Calculations with HSE06@PBE in GPAW 26.7.0 supplied the maximum gap near the Fermi level and maximum atomic spin moment shown below for 9 point defects in crystals that contain cadmium. Before these calculations, the structures were relaxed with PBE.

\begin{tabular}{lrrrr}
\hline
crystal & crystal structure & defect & max. gap near the Fermi level (eV) & max. spin moment of an atom (μB) \\
\hline
MgCdPCl & I2\_12\_12\_1 & Cl interstitial, cell of 33 atoms & 1.303 & 0.13 \\
CdMoSnO6 & P312 & H interstitial, cell of 28 atoms & 3.143 & 0.30 \\
LiCdPO4 & C2 & Tl-doped, +1.6\% biaxial strain in the (110) plane, cell of 35 atoms & 2.159 & 0.22 \\
MgCdC2O6 & R-3 & Al-doped, cell of 40 atoms & 3.983 & 0.14 \\
Li2CdSnS4 & Pmn2\_1 & Cl-doped, cell of 32 atoms & 1.405 & 0.19 \\
CdPtF6 & R-3 & Ga-doped, cell of 32 atoms & 2.432 & 0.72 \\
CaCdF4 & Pmmn & Ag-doped, cell of 24 atoms & 2.484 & 0.57 \\
MgZnCdO3 & P3m1 & Zn vacancy, cell of 23 atoms & 1.299 & 0.24 \\
Cd2HgCl6 & – & Cd vacancy, sheet, cell of 26 atoms & 3.343 & 0.15 \\
\hline
\end{tabular}

Across the table, the maximum atomic spin moment does not follow the maximum gap near the Fermi level in any evident way.